### Effective hole mass and effective electron mass for a set of crystals that contain cadmium

For this exercise we took 12 crystals that contain cadmium and calculated their effective hole mass and effective electron mass with r2SCAN, using VASP 6.6.1. The results are in the table. The mean atomic mass depended only on the formula, so it was not part of the calculated results.

```json
[
  {"crystal": "ZnCdSn2O6", "structure": "R3", "hole mass (mₑ)": 2.1, "electron mass (mₑ)": 0.209, "mean atomic mass (u)": 51},
  {"crystal": "LaCdPO", "structure": "R-3m", "hole mass (mₑ)": 0.5, "electron mass (mₑ)": 0.565, "mean atomic mass (u)": 75},
  {"crystal": "Mg3Zn3Cd2Se8", "structure": "Cmm2", "hole mass (mₑ)": 0.4, "electron mass (mₑ)": 0.158, "mean atomic mass (u)": 70},
  {"crystal": "Cd3SeS2", "structure": "Cm", "hole mass (mₑ)": 0.4, "electron mass (mₑ)": 0.135, "mean atomic mass (u)": 80},
  {"crystal": "Cd3HgS4", "structure": "Cm", "hole mass (mₑ)": 0.3, "electron mass (mₑ)": 0.118, "mean atomic mass (u)": 83},
  {"crystal": "MgCd3Te4", "structure": "P-43m", "hole mass (mₑ)": 0.3, "electron mass (mₑ)": 0.124, "mean atomic mass (u)": 109},
  {"crystal": "Zn2CdTe3", "structure": "Cmc2_1", "hole mass (mₑ)": 0.3, "electron mass (mₑ)": 0.106, "mean atomic mass (u)": 104},
  {"crystal": "MgCd2Hg3S6", "structure": "P3m1", "hole mass (mₑ)": 0.3, "electron mass (mₑ)": 0.088, "mean atomic mass (u)": 87},
  {"crystal": "Cd6Te5Se", "structure": "P31m", "hole mass (mₑ)": 0.2, "electron mass (mₑ)": 0.094, "mean atomic mass (u)": 116},
  {"crystal": "ZnCd5Te6", "structure": "P31m", "hole mass (mₑ)": 0.2, "electron mass (mₑ)": 0.096, "mean atomic mass (u)": 116},
  {"crystal": "Cd4HgSe5", "structure": "Imm2", "hole mass (mₑ)": 0.2, "electron mass (mₑ)": 0.064, "mean atomic mass (u)": 105},
  {"crystal": "Cd4Hg2SeS5", "structure": "P3m1", "hole mass (mₑ)": 0.2, "electron mass (mₑ)": 0.070, "mean atomic mass (u)": 91}
]
```

The effective electron mass was largest for LaCdPO at 0.565 mₑ and smallest for Cd4HgSe5 at 0.064 mₑ. When we sorted the crystals by effective electron mass, the effective hole mass mostly rose along with it: where the effective electron mass was larger, the effective hole mass was usually larger too. The trend breaks for ZnCd5Te6 and MgCd2Hg3S6. Although the effective electron mass of ZnCd5Te6 is larger (0.096 mₑ, compared with 0.088 mₑ for MgCd2Hg3S6), the effective hole mass of ZnCd5Te6 is smaller (0.2 mₑ, compared with 0.3 mₑ).